## Table of density and volume per atom for crystals of space group I4/mmm

We ran PET-OMat-S calculations in UPET 0.3.1 for 14 crystals of space group I4/mmm. The table shows the resulting density and volume per atom. Note on the mass column: these values come from the formulas, not from the calculations.

| crystal | mean atomic mass (u) | density (g/cm³) | volume per atom (Å³) |
|---|---|---|---|
| MgAl2 | 26 | 2.4 | 18.2 |
| CrN | 33 | 6.2 | 8.8 |
| Al2Ni | 38 | 4.7 | 13.3 |
| VNi3 | 57 | 8.4 | 11.2 |
| Ti3Cu4 | 57 | 6.8 | 14.0 |
| Ni | 59 | 9.0 | 10.9 |
| Y2In3N5 | 59 | 7.1 | 13.8 |
| AlCu8 | 59 | 8.2 | 12.1 |
| Ni3Cu | 60 | 9.1 | 11.0 |
| InSe | 97 | 6.3 | 25.7 |
| TaMo2 | 124 | 12.5 | 16.5 |
| AlRe2 | 133 | 15.3 | 14.5 |
| AlTl2 | 145 | 8.9 | 27.1 |
| CuPt2 | 151 | 17.5 | 14.4 |

The density ranges from 2.4 g/cm³ for MgAl2 to 17.5 g/cm³ for CuPt2. On the whole, the mean atomic mass is higher in crystals whose density is higher. The tendency does not hold for VNi3 compared with InSe. VNi3 has the higher density, 8.4 g/cm³ against 6.3 g/cm³. Its mean atomic mass of 57 u is still lower than the 97 u of InSe. The atoms of InSe are heavier than those of VNi3. Even so, InSe is less dense. Each atom of InSe takes up 25.7 Å³, while each atom of VNi3 takes up 11.2 Å³. The larger volume per atom fully accounts for the lower density. The density of CrN (6.2 g/cm³) is close to that of InSe (6.3 g/cm³). The mean atomic mass, however, is 33 u for CrN and 97 u for InSe.